Below are 14 crystals that contain selenium. Their volume per atom, band gap and density were calculated with revTPSS. The program was VASP. The mean atomic mass is not a result of the calculations. It follows from the formula.

| crystal | volume per atom (Å³) | band gap (eV) | density (g/cm³) | mean atomic mass (u) |
|---|---|---|---|---|
| Pb2SeS (P4/mmm) | 27.983 | 0.273 | 7.79 | 131.4 |
| NbTl3Se4 (I-43m) | 30.541 | 1.973 | 6.95 | 127.7 |
| SnPbSeS (P3m1) | 27.427 | 0.000 | 6.61 | 109.2 |
| LiAgSe (P4/nmm) | 17.505 | 0.643 | 6.13 | 64.6 |
| SnSe (rock salt) | 26.858 | 0.000 | 6.11 | 98.8 |
| Sn2SeS (P4/mmm) | 25.645 | 0.000 | 5.64 | 87.1 |
| Ge4TeSe2S (P4/mmm) | 22.573 | 0.000 | 5.59 | 76.0 |
| CdSe (zinc blende) | 29.124 | 0.728 | 5.46 | 95.7 |
| CdSe (wurtzite) | 29.136 | 0.807 | 5.45 | 95.7 |
| Zn3TeSeS (Imm2) | 22.921 | 1.341 | 5.25 | 72.5 |
| MgCdSe2 (P3m1) | 27.837 | 1.466 | 4.39 | 73.7 |
| Na2CdSe2O6 (R-3m) | 14.904 | 3.881 | 4.18 | 37.5 |
| BeSe (P4_2/mnm) | 18.073 | 2.991 | 4.04 | 44.0 |
| CaSe (rock salt) | 26.218 | 2.159 | 3.77 | 59.5 |

Crystals with a higher mean atomic mass mostly have a larger volume per atom as well. Not every pair follows the trend. For Ge4TeSe2S, the mean atomic mass is 76.0 u and the volume per atom is 22.573 Å³. For CaSe, they are 59.5 u and 26.218 Å³. So Ge4TeSe2S has the higher mean atomic mass but the smaller volume per atom. The largest volume per atom in the table belongs to NbTl3Se4, at 30.541 Å³. The smallest belongs to Na2CdSe2O6, at 14.904 Å³.